Crystals of space group I4/mmm that contain oxygen: effective electron mass and effective hole mass

This brief covers 10 crystals of space group I4/mmm that contain oxygen. The effective electron mass and effective hole mass in the table come from my PBE calculations in CP2K 2026.2. Structures had been relaxed with PBEsol prior to these runs. The mean atomic mass is not a calculated result. It follows directly from the formula.

| crystal | electron mass (mₑ) | hole mass (mₑ) | mean atomic mass (u) |
|---|---|---|---|
| Ca4As2O | 0.250 | 0.333 | 46.59 |
| Li2Ta2PbO7 | 0.462 | 0.973 | 57.91 |
| Rb2HgO2 | 0.768 | 2.174 | 80.70 |
| SrLi2Ta2O7 | 0.433 | 1.498 | 47.95 |
| Mg2ZnO3 | 0.291 | 0.833 | 27.00 |
| Sr4As2O | 0.231 | 0.351 | 73.76 |
| La2ZnO4 | 0.496 | 0.678 | 58.17 |
| Mg3Zr2O7 | 0.327 | 1.942 | 30.61 |
| Bi2SO2 | 0.188 | 0.660 | 96.40 |
| La2MgO4 | 0.482 | 1.838 | 52.30 |

On the whole, the effective electron mass follows the effective hole mass: a larger effective hole mass mostly comes with a larger effective electron mass. I note an exception in Mg3Zr2O7 and La2ZnO4. The effective hole mass is 1.942 mₑ for Mg3Zr2O7 and 0.678 mₑ for La2ZnO4, and the effective electron mass is 0.327 mₑ and 0.496 mₑ, so the effective electron mass of Mg3Zr2O7 is smaller.

Of all entries, Rb2HgO2 shows the largest effective hole mass, 2.174 mₑ. At the other end is Ca4As2O, with 0.333 mₑ. Mean effective hole mass: 1.538 mₑ for the 3 crystals that contain magnesium, 0.952 mₑ for all others.